Values of Young's modulus and elastic constant C33 are given for 15 crystals of four elements. All were calculated with optB88-vdW in CP2K.

| crystal | structure | Young's modulus (GPa) | C33 (GPa) |
|---|---|---|---|
| InSnPBr | R3m | 33 | 38.3 |
| GeSb2Te2S2 | R3m | 50 | 51.9 |
| AlIn2Sb2As | I-4m2 | 58 | 65.5 |
| WSnSe2S2 | P3m1 | 59 | 39.2 |
| AlGaInSb3 | P3m1 | 60 | 84.6 |
| Zn3HgSeS3 | P3m1 | 61 | 118.7 |
| AlIn2Sb2P | I-4m2 | 63 | 69.1 |
| AlInSbAs | P3m1 | 64 | 102.4 |
| GeSn2Te2Se | P-3m1 | 72 | 68.5 |
| AlGaInAs3 | P3m1 | 82 | 119.9 |
| AlGaSbAs | P3m1 | 83 | 119.1 |
| AlInAsP | P3m1 | 85 | 134.5 |
| WMoSe2S2 | P3m1 | 87 | 53.4 |
| HgSiPN | P3m1 | 104 | 219.5 |
| YScAlN3 | P3m1 | 272 | 418.3 |

InSnPBr has the lowest elastic constant C33 in the table, at 38.3 GPa. The highest elastic constant C33, 418.3 GPa, is found for YScAlN3. A higher elastic constant C33 mostly goes with a higher Young's modulus in this set. The tendency does not hold in every case. Compare Zn3HgSeS3 and WMoSe2S2: the former has the higher elastic constant C33 (118.7 GPa against 53.4 GPa), but its Young's modulus is lower (61 GPa against 87 GPa).